The net spin moment per atom and density of states near the Fermi level shown here were obtained from LDA calculations in Quantum ESPRESSO for 9 crystals of three elements. Before these calculations, all structures had been relaxed with rev-vdW-DF2.

| crystal | structure | net moment per atom (μB) | DOS within 0.2 eV of the Fermi level (states/eV per atom) |
|---|---|---|---|
| CoH2O2 | P-3m1 | 0.6 | 0.90 |
| NbMnSe4 | P-6m2 | 0.2 | 0.85 |
| VCrTe4 | P2/m | 0.6 | 0.79 |
| CrFeCl4 | Cm | 1.3 | 0.68 |
| TaFeTe4 | P2/m | 0.1 | 0.58 |
| MnPTe3 | C2/m | 0.0 | 0.47 |
| VMoTe4 | P-6m2 | 0.1 | 0.43 |
| Cr2SbTe2 | P6_3/mmc | 1.1 | 0.41 |
| CrPtTe4 | P2/m | 0.5 | 0.40 |

The largest net spin moment per atom in the table was found for CrFeCl4, at 1.3 μB, while the smallest net spin moment per atom was that of MnPTe3, at 0.0 μB. Across the table, the density of states near the Fermi level did not follow the net spin moment per atom in any clear way. The mean net spin moment per atom was 0.9 μB for the 4 crystals that contain chromium and 0.2 μB for the remaining ones.